Poisson's ratio, transverse speed of sound and maximum zone-centre phonon frequency without LO shift of crystals of space group Pmm2

For 12 crystals of space group Pmm2, I ran MACE-MPA-0 calculations in MACE 0.3.16 and collected the Poisson's ratio, transverse speed of sound and maximum zone-centre phonon frequency without LO shift in the table below.

| crystal | Poisson's ratio | transverse speed of sound (km/s) | max. phonon at Γ, no LO shift (cm⁻¹) |
|---|---|---|---|
| ScHf2Nb | 0.3524 | 1.95 | 169.4 |
| Cu2AgSn | 0.3695 | 1.66 | 170.8 |
| CuPd2Sn | 0.3759 | 1.79 | 190.4 |
| Al4As3P | 0.3126 | 3.36 | 390.4 |
| Ca2Ag2SbAs | 0.3021 | 1.84 | 184.8 |
| BaSn2PbO6 | 0.2445 | 3.08 | 622.4 |
| TaNb3Sb4 | 0.3015 | 2.73 | 209.5 |
| Al3Ga3As5N | 0.3172 | 2.62 | 384.5 |
| Ni3Cu3Sn2 | 0.3400 | 2.26 | 215.8 |
| Fe2Ni2PdPt3 | 0.3172 | 2.54 | 232.9 |
| Cu3Ir | 0.3579 | 2.11 | 222.6 |
| MgCd2HgSe4 | 0.3433 | 1.61 | 253.7 |

Of all entries, CuPd2Sn has the highest Poisson's ratio (0.3759), while the Poisson's ratio of BaSn2PbO6 is lowest (0.2445). The transverse speed of sound and the Poisson's ratio tend to move in opposite directions in this table. An exception to this is Ni3Cu3Sn2 compared with Ca2Ag2SbAs. Its transverse speed of sound is higher (2.26 km/s against 1.84 km/s), and still its Poisson's ratio (0.3400) is higher than that of Ca2Ag2SbAs (0.3021). The mean Poisson's ratio is 0.3608 among the 4 crystals that contain copper and 0.3114 among the others.

Not all of these crystals are necessarily possible to make, and calculations like these cannot decide that. Some exist only on paper.